**Results for sheets that contain hafnium: minimum direct gap, electron affinity and ionisation energy**

For 6 sheets that contain hafnium, I calculated the minimum direct gap, electron affinity and ionisation energy with PBEsol as implemented in GPAW 26.7.0. The results are collected in the following table. All calculations used structures that had previously been relaxed with r2SCAN+D3(BJ).

```
crystal	form	minimum direct gap (eV)	electron affinity (eV)	ionisation energy (eV)
HfSeS	3 layers	0.6	5.23	5.8
HfS3	2 layers	1.0	4.93	5.9
HfTiS4	single layer	0.4	5.71	6.1
Hf3SeS5	single layer	1.7	5.12	6.2
HfS2	single layer	1.9	5.24	6.4
Hf2SnS6	2 layers	1.5	5.61	6.6
```

- The ionisation energy ranges from 5.8 eV for HfSeS to 6.6 eV for Hf2SnS6.
- Looking at the minimum direct gaps and ionisation energies together, a larger minimum direct gap is mostly accompanied by a higher ionisation energy.
- The tendency does not hold for HfSeS and HfTiS4. The minimum direct gap of HfSeS is larger (0.6 eV, against 0.4 eV for HfTiS4). Its ionisation energy is lower (5.8 eV, against 6.1 eV).